Calculated with LDA in FLEUR MaX-R8.1: net spin moments per atom for 15 crystals that contain silver. The input structures are PBEsol relaxed structures. The mean atomic mass is fixed by the formula and is not a result of the runs.

| crystal | structure | net moment per atom (μB) | mean atomic mass (u) |
|---|---|---|---|
| CrAgO2 | C2/m | 0.00 | 48 |
| Al2CoAg | P4/mmm | 0.08 | 55 |
| Al2CoAg | P4mm | 0.14 | 55 |
| CrAgS2 | R3m | 0.74 | 56 |
| Ti2AlAg | I4/mmm | 0.00 | 58 |
| Ni3AgC | Pm-3m | 0.00 | 59 |
| Co3Ag | Cu3Au type | 1.24 | 71 |
| NiAg | CsCl type | 0.07 | 83 |
| CoAg | P4/mmm | 0.83 | 83 |
| Fe6AgSn4 | R-3m | 1.07 | 83 |
| GdAg3Si2 | P6/mmm | 1.20 | 90 |
| CrAgTeSe | R3m | 0.75 | 92 |
| CoAg3 | Cu3Au type | 0.35 | 96 |
| EuAg3 | Fm-3m | 1.71 | 119 |
| GdAg | CsCl type | 3.54 | 133 |

A higher mean atomic mass generally goes with a larger net spin moment per atom here, though not in every case. One exception: the mean atomic mass of CoAg3 is higher than that of Co3Ag, 96 u against 71 u, yet its net spin moment per atom, 0.35 μB, is smaller than 1.24 μB.